Computed ionisation energy, electron affinity and minimum direct gap, films with (11-20) faces

Included here are 8 films with (11-20) faces, each with its ionisation energy, electron affinity and minimum direct gap. The calculations were carried out in VASP at the HSE06 level. The crystal structures had been relaxed beforehand with PBE, not with the method used for these calculations.

<table>
<tr><th>crystal</th><th>crystal structure</th><th>film</th><th>ionisation energy (eV)</th><th>electron affinity (eV)</th><th>minimum direct gap (eV)</th></tr>
<tr><td>LiMgH3(11-20)</td><td>R3c</td><td>5.0 Å</td><td>5.9</td><td>1.91</td><td>4.15</td></tr>
<tr><td>PbSb2O6(11-20)</td><td>P-31m</td><td>8.1 Å</td><td>8.1</td><td>4.63</td><td>3.49</td></tr>
<tr><td>AlN(11-20)</td><td>P6_3/mmc</td><td>6.6 Å</td><td>5.6</td><td>2.54</td><td>3.08</td></tr>
<tr><td>Mg2ZnCdO4(11-20)</td><td>R3m</td><td>4.7 Å</td><td>6.2</td><td>3.75</td><td>2.44</td></tr>
<tr><td>Ga3SbAs2(11-20)</td><td>P3m1</td><td>8.4 Å</td><td>5.2</td><td>3.72</td><td>1.60</td></tr>
<tr><td>GeSnTeSe(11-20)</td><td>R3m</td><td>6.3 Å</td><td>5.0</td><td>4.08</td><td>1.32</td></tr>
<tr><td>GaInSb2(11-20)</td><td>R3m</td><td>6.8 Å</td><td>5.0</td><td>4.29</td><td>1.01</td></tr>
<tr><td>K4BeAsP(11-20)</td><td>R3m</td><td>14.2 Å</td><td>3.0</td><td>2.02</td><td>0.96</td></tr>
</table>

The values of electron affinity span from 1.91 eV (LiMgH3(11-20)) up to 4.63 eV (PbSb2O6(11-20)). Sorting by electron affinity does not bring the values of ionisation energy into any recognisable order. The mean electron affinity is 4.21 eV for the 3 crystals that contain antimony and 2.86 eV for those that do not.